The following table holds calculated minimum direct gap and surface energy for 7 films with (100) faces that contain sulfur. We run all calculations with PBE in Quantum ESPRESSO 7.5.

| crystal | crystal structure | film | minimum direct gap (eV) | surface energy (J/m²) |
|---|---|---|---|---|
| SnPb4SeS4(100) | I4mm | 4.3 Å | 1.7 | 0.16 |
| Pb5Se4S(100) | Immm | 8.7 Å | 1.1 | 0.23 |
| Pb5SeS4(100) | C2/m | 18.5 Å | 0.7 | 0.35 |
| Zn5TeS4(100) | I-4m2 | 6.0 Å | 1.3 | 0.37 |
| Zn3SO2(100) | Imm2 | 3.5 Å | 2.6 | 0.37 |
| Mg5Te2S3(100) | I-4m2 | 8.6 Å | 2.1 | 0.40 |
| Al2SeS(100) | Pmn2_1 | 5.6 Å | 1.1 | 0.61 |

Al2SeS(100) shows the highest surface energy in the table, at 0.61 J/m², while SnPb4SeS4(100) has the lowest, at 0.16 J/m². The minimum direct gap does not follow the surface energy in any clear way here. Averaging the surface energy gives 0.25 J/m² over the 3 crystals that contain lead and 0.44 J/m² over the others.